**Minimum optical phonon frequency, Poisson's ratio, elastic constant C11 and Young's modulus across crystals of space group R-3**

The minimum optical phonon frequency, Poisson's ratio, elastic constant C11 and Young's modulus shown below for 12 crystals of space group R-3 were calculated with PBEsol, with every run done in GPAW.

| crystal | min. optical phonon at Γ (cm⁻¹) | Poisson's ratio | C11 (GPa) | Young's modulus (GPa) |
|---|---|---|---|---|
| C | 720.52 | 0.0484 | 1129.8 | 1055 |
| CaMgSi2O6 | 157.96 | 0.2558 | 356.6 | 193 |
| LiNbS3 | 100.01 | 0.2606 | 88.1 | 61 |
| Al6Ru | 142.04 | 0.2623 | 219.8 | 174 |
| CaMgGe2O6 | 152.39 | 0.2633 | 291.2 | 162 |
| SiSn3O8 | 88.98 | 0.2853 | 421.4 | 305 |
| LaMg2TaO6 | 73.26 | 0.2865 | 276.3 | 204 |
| MgTiS3 | 96.55 | 0.3105 | 130.4 | 90 |
| GePbB2O6 | 87.99 | 0.3109 | 296.7 | 151 |
| MgTiSe3 | 64.02 | 0.3151 | 103.0 | 71 |
| HfZnO3 | 109.17 | 0.3842 | 302.0 | 119 |
| ZrCu2WO6 | 49.81 | 0.3907 | 336.9 | 142 |

The highest minimum optical phonon frequency in the table, 720.52 cm⁻¹, is found for C. At the other end, ZrCu2WO6 has the lowest minimum optical phonon frequency, 49.81 cm⁻¹. On the whole, the higher the minimum optical phonon frequency, the lower the Poisson's ratio. The trend has exceptions. HfZnO3 has a higher minimum optical phonon frequency than LaMg2TaO6 (109.17 cm⁻¹ against 73.26 cm⁻¹), yet its Poisson's ratio, 0.3842, is higher than that of LaMg2TaO6, 0.2865.